This brief covers 7 point defects in crystals that contain zirconium. The gap between filled and empty levels and maximum atomic spin moment in the table come from my vdW-DF-C09 calculations in SIESTA 5.4.2. The crystal structures were relaxed beforehand with r2SCAN.

| crystal | crystal structure | defect | gap between filled and empty levels (eV) | max. spin moment of an atom (μB) |
|---|---|---|---|---|
| ZrHf3O8 | Amm2 | Ta-doped, cell of 24 atoms | 0.0 | 0.7 |
| Ba2ZrPbO6 | I4/m | 8.33% N | 0.0 | 0.7 |
| Sr2ZrTiO6 | I4/m | N-doped, cell of 30 atoms | 0.0 | 0.6 |
| ZrHfO4 | P-4m2 | Zr vacancy, cell of 47 atoms | 0.1 | 0.7 |
| Zr3TiO8 | P-43m | Bi-doped, cell of 48 atoms | 0.3 | 0.2 |
| Zr2HfTiO8 | Cmmm | N-doped, cell of 24 atoms | 0.4 | 0.6 |
| ZrHfSi2O8 | Cm | 12.5% V | 0.5 | 0.9 |

Across this table, knowing the gap between filled and empty levels says little about the maximum atomic spin moment.